Calculated density and band gap of crystals that contain potassium

The table lists density and band gap for 12 crystals that contain potassium, calculated with PBEsol in the unnamed plane-wave code.

\begin{tabular}{lrr}
\hline
crystal & density (g/cm³) & band gap (eV) \\
\hline
K2Na3F5 (I4/mmm) & 2.6 & 5.83 \\
Rb5KF6 (C2/m) & 3.7 & 5.69 \\
KTiTlF6 (P3m1) & 4.9 & 3.76 \\
KNaBi8I2O12 (Immm) & 6.0 & 1.97 \\
K2TaNbO6 (Imm2) & 5.8 & 1.97 \\
K2TaNbO6 (Fm-3m) & 5.9 & 1.80 \\
K3Li3Bi2 (P-6m2) & 3.5 & 0.25 \\
KLaH2 (P-3m1) & 3.9 & 0.00 \\
K2HfPbO4 (P-3m1) & 5.9 & 0.00 \\
KSrTi2O6 (P4/mmm) & 4.5 & 0.00 \\
KPdF3 (cubic perovskite) & 4.5 & 0.00 \\
Rb3K3Bi2 (P-6m2) & 3.5 & 0.00 \\
\hline
\end{tabular}

Between the band gap and the density of these crystals no clear connection appears. Of all crystals here, KNaBi8I2O12 has the highest density and K2Na3F5 the lowest. Mean density: 5.6 g/cm³ for the 5 crystals that contain oxygen, 3.8 g/cm³ for the rest.